**Calculated mean nearest-neighbour distance and density of crystals of space group R3m**

Calculations with MACE-MPA-0 in MACE gave the mean nearest-neighbour distance and density shown here. The table contains 14 crystals of space group R3m. The mean atomic mass follows directly from the formula of each crystal.

<table>
<tr><th>crystal</th><th>mean nearest-neighbour distance (Å)</th><th>density (g/cm³)</th><th>mean atomic mass (u)</th></tr>
<tr><td>Ga4SbAsP2</td><td>2.44</td><td>4.7</td><td>67.2</td></tr>
<tr><td>GaIn3Au3Sb</td><td>2.84</td><td>9.9</td><td>140.9</td></tr>
<tr><td>MgHg4S5</td><td>2.56</td><td>6.2</td><td>98.7</td></tr>
<tr><td>CaZn3O4</td><td>2.03</td><td>4.5</td><td>37.5</td></tr>
<tr><td>HfSi4Ge4C</td><td>2.27</td><td>5.1</td><td>59.3</td></tr>
<tr><td>PbZrO3</td><td>2.13</td><td>7.5</td><td>69.3</td></tr>
<tr><td>Zr2WSiO8</td><td>1.79</td><td>2.7</td><td>43.5</td></tr>
<tr><td>AlBiO3</td><td>1.96</td><td>8.0</td><td>56.8</td></tr>
<tr><td>Si7Pb</td><td>2.40</td><td>3.7</td><td>50.5</td></tr>
<tr><td>CdPb6Te5Se2</td><td>3.00</td><td>5.9</td><td>153.7</td></tr>
<tr><td>ZrTa3AlC5</td><td>2.23</td><td>10.6</td><td>72.1</td></tr>
<tr><td>GeSiC2</td><td>1.78</td><td>4.3</td><td>31.2</td></tr>
<tr><td>HgS</td><td>2.60</td><td>7.1</td><td>116.3</td></tr>
<tr><td>InBAsP</td><td>2.17</td><td>4.8</td><td>57.9</td></tr>
</table>

Crystals with a higher mean atomic mass mostly have a higher density as well. This is a tendency, and exceptions occur. CdPb6Te5Se2 and AlBiO3 go against this tendency. CdPb6Te5Se2 has the higher mean atomic mass of the two (153.7 u against 56.8 u). Yet its density is lower (5.9 g/cm³ against 8.0 g/cm³).

The lower density of CdPb6Te5Se2 comes from the room its atoms take up. Its volume per atom is 43.460 Å³, against 11.740 Å³ for AlBiO3. The heavier atoms of CdPb6Te5Se2 do not offset this. Density is mass over volume, so this is the entire reason. Likewise, MgHg4S5 runs against the tendency when compared with PbZrO3. Its mean atomic mass of 98.7 u is higher than the 69.3 u of PbZrO3. Its density of 6.2 g/cm³ is lower than the 7.5 g/cm³ of PbZrO3. Heavier atoms would raise the density of MgHg4S5. A larger volume per atom lowers it again. The volume per atom is 26.319 Å³ for MgHg4S5 and 15.348 Å³ for PbZrO3. The volume wins, and MgHg4S5 is the less dense of the two. The mean atomic mass is almost equal for AlBiO3 (56.8 u) and InBAsP (57.9 u). The density is 8.0 g/cm³ for AlBiO3 and 4.8 g/cm³ for InBAsP. Split the table by whether the crystals contain silicon. The 4 that do have a mean density of 4.0 g/cm³. The others average 6.9 g/cm³. The largest value of the density is 10.6 g/cm³, for ZrTa3AlC5. The smallest is 2.7 g/cm³, for Zr2WSiO8.